## Crystals of space group Pm: minimum optical phonon frequency, bulk modulus and shear modulus

Listed below are 15 crystals of space group Pm with their minimum optical phonon frequency, bulk modulus and shear modulus, as calculated with PET-OMAD-S in UPET 0.3.1.

<table>
<tr><th>crystal</th><th>min. optical phonon at Γ (cm⁻¹)</th><th>bulk modulus (GPa)</th><th>shear modulus (GPa)</th></tr>
<tr><td>Mg3CdTe2Se2</td><td>28.9</td><td>40.59</td><td>11.47</td></tr>
<tr><td>Sn6Te2Se3S</td><td>16.4</td><td>45.95</td><td>22.70</td></tr>
<tr><td>In6AsP5</td><td>45.3</td><td>62.95</td><td>30.59</td></tr>
<tr><td>NbZn2BiN4</td><td>72.0</td><td>131.04</td><td>53.96</td></tr>
<tr><td>Hf2GeN4</td><td>-179.9</td><td>132.67</td><td>28.84</td></tr>
<tr><td>ScHfTi2Si4</td><td>140.0</td><td>133.63</td><td>86.36</td></tr>
<tr><td>Sc3Ga3In2N8</td><td>80.2</td><td>145.45</td><td>50.91</td></tr>
<tr><td>Ti3NbSi4</td><td>160.2</td><td>151.58</td><td>100.21</td></tr>
<tr><td>TiPtSi2</td><td>57.1</td><td>152.69</td><td>53.76</td></tr>
<tr><td>HfV3Si4</td><td>144.9</td><td>167.58</td><td>99.14</td></tr>
<tr><td>Ta2Nb2Si3Ge</td><td>37.6</td><td>171.88</td><td>62.20</td></tr>
<tr><td>Pd3Pt5Si8</td><td>36.0</td><td>174.93</td><td>63.51</td></tr>
<tr><td>Al3InN4</td><td>129.4</td><td>177.03</td><td>93.22</td></tr>
<tr><td>Pt3WSi4</td><td>68.9</td><td>191.44</td><td>68.95</td></tr>
<tr><td>ZrSi2GeO8</td><td>141.4</td><td>245.85</td><td>144.48</td></tr>
</table>

The minimum optical phonon frequency ranged from -179.9 cm⁻¹ for Hf2GeN4 to 160.2 cm⁻¹ for Ti3NbSi4. A higher minimum optical phonon frequency mostly went together with a higher shear modulus.

An exception was Sc3Ga3In2N8: its minimum optical phonon frequency of 80.2 cm⁻¹ was higher than the 36.0 cm⁻¹ of Pd3Pt5Si8, yet its shear modulus, 50.91 GPa, was lower than that of Pd3Pt5Si8, 63.51 GPa. For the 3 crystals that contain germanium, the mean minimum optical phonon frequency came to -0.3 cm⁻¹. The remaining crystals averaged 81.6 cm⁻¹.

The phonon frequencies in the table were recorded with imaginary values shown as negative ones. Any such value indicated that the structure was unstable in this form.